Table of gap between filled and empty levels and distance to the site's neighbours for point defects in crystals that contain nitrogen

The table below lists the gap between filled and empty levels and distance to the site's neighbours of 7 point defects in crystals that contain nitrogen, calculated with SG4 in VASP.

```
crystal  crystal structure                      defect  gap between filled and empty levels (eV)  mean distance to neighbours (Å)
LuYN2                P-3m1                     5.56% S                                      0.00                             2.59
AlN               wurtzite  Br-doped, cell of 72 atoms                                      0.00                             2.45
InN               wurtzite  Bi-doped, cell of 36 atoms                                      0.24                             2.30
Hf2CN4               P-3m1  Sn-doped, cell of 28 atoms                                      1.63                             2.09
AlGa7N8               P3m1                     4.17% C                                      0.00                             1.95
BN                wurtzite  As-doped, cell of 72 atoms                                      3.72                             1.83
Y2CN2O2           P6_3/mmc  Si-doped, cell of 42 atoms                                      1.99                             1.58
```

If you compare the gap between filled and empty levels and the distance to the site's neighbours column, you will see that a larger gap between filled and empty levels mostly goes with a smaller distance to the site's neighbours. Bi-doped InN and AlGa7N8 with 4.17% C go against this tendency. The gap between filled and empty levels is 0.24 eV for Bi-doped InN and 0.00 eV for AlGa7N8 with 4.17% C, so it is larger for Bi-doped InN, but the distance to the site's neighbours of Bi-doped InN is larger: 2.30 Å compared with 1.95 Å.